For 13 crystals of space group P3m1 that contain selenium, the mean nearest-neighbour distance and density were calculated with PET-OMat-S, using UPET, and are collected in the table that follows. It should be kept in mind that the mean atomic mass follows from the formula alone and is not a computed result.

| crystal | mean nearest-neighbour distance (Å) | mean atomic mass (u) | density (g/cm³) |
|---|---|---|---|
| Cd2Hg2Te3Se | 2.811 | 135.97 | 6.429 |
| Sn2PbTe2Se | 3.094 | 129.80 | 6.702 |
| HgPbSeS | 2.719 | 129.71 | 6.395 |
| FePb2TeSe2 | 2.908 | 125.96 | 7.764 |
| Cd8Te3Se5 | 2.727 | 104.81 | 5.397 |
| Cd5HgSe6 | 2.691 | 103.04 | 5.693 |
| Cd8Te3SeS4 | 2.634 | 93.08 | 5.108 |
| ZnCd5Se6 | 2.635 | 91.77 | 5.285 |
| Mg3Hg3SeS5 | 2.524 | 76.16 | 4.943 |
| Zn6TeSe4S | 2.468 | 72.32 | 5.005 |
| Zn6Se5S | 2.451 | 68.27 | 4.916 |
| NaLiNbSe2 | 2.679 | 56.16 | 4.152 |
| MgZn7Se2S6 | 2.378 | 52.02 | 4.038 |

A general tendency may be observed here: the higher the density, the larger, as a rule, the mean nearest-neighbour distance. One exception is Zn6TeSe4S. Its density of 5.005 g/cm³ exceeds the 4.152 g/cm³ of NaLiNbSe2, while its mean nearest-neighbour distance, at 2.468 Å, is smaller than that of NaLiNbSe2, at 2.679 Å. The mean nearest-neighbour distance is largest for Sn2PbTe2Se, which reaches 3.094 Å, and smallest for MgZn7Se2S6, which has 2.378 Å.